The table below lists the defect formation energy, density of states near the Fermi level, maximum shift of a host atom and outward shift of the neighbours of 10 tellurium vacancies in crystals that contain tellurium. All values were calculated with PBE+D3(BJ) in the unnamed code.

| crystal | crystal structure | defect | defect formation energy (eV) | DOS within 0.4 eV of the Fermi level (states/eV per atom) | max. shift of a host atom (Å) | mean outward shift of neighbours (Å) |
|---|---|---|---|---|---|---|
| WMo3Te7S | Pm | Te vacancy (site 4 of 7), cell of 47 atoms | 2.9 | 0.368 | 0.19 | -0.08 |
| ZrTeSe | P3m1 | Te vacancy, cell of 26 atoms | 2.6 | 0.378 | 0.28 | 0.27 |
| InSb3Te6 | R3m | Te vacancy (site 5 of 6), cell of 29 atoms | 1.6 | 0.306 | 0.14 | -0.11 |
| HfTe2 | CdI2 type | Te vacancy, cell of 26 atoms | 1.8 | 0.371 | 0.30 | 0.29 |
| TiMoTe2Se2 | P3m1 | Te vacancy (next to 3 Ti), cell of 23 atoms | 1.2 | 0.339 | 0.69 | 0.26 |
| VGaTe4 | P2/m | Te vacancy (next to 2 Ga and 1 V), cell of 23 atoms | 1.1 | 0.557 | 0.25 | 0.06 |
| BaZrTe6 | Amm2 | Te vacancy (site 1 of 6), cell of 31 atoms | 0.3 | 0.386 | 0.28 | -0.12 |
| MoTe2 | P2_1/m | Te vacancy (site 1 of 4), cell of 23 atoms | 2.7 | 0.447 | 0.25 | -0.05 |
| ZrTi2SnTe8 | P2/m | Te vacancy (next to 2 Ti and 1 Zr), cell of 23 atoms | 1.9 | 0.453 | 0.45 | 0.42 |
| PtSnTe4 | P2/m | Te vacancy (next to 2 Pt and 1 Sn), cell of 23 atoms | 1.4 | 0.420 | 0.57 | -0.12 |

Of all entries, the Te vacancy in VGaTe4 has the highest density of states near the Fermi level (0.557 states/eV per atom) and the Te vacancy in InSb3Te6 has the lowest density of states near the Fermi level (0.306 states/eV per atom). Within this table, the outward shift of the neighbours and the density of states near the Fermi level look unrelated. Only neutral defects are considered, and the energies assume atoms are exchanged with the pure elements.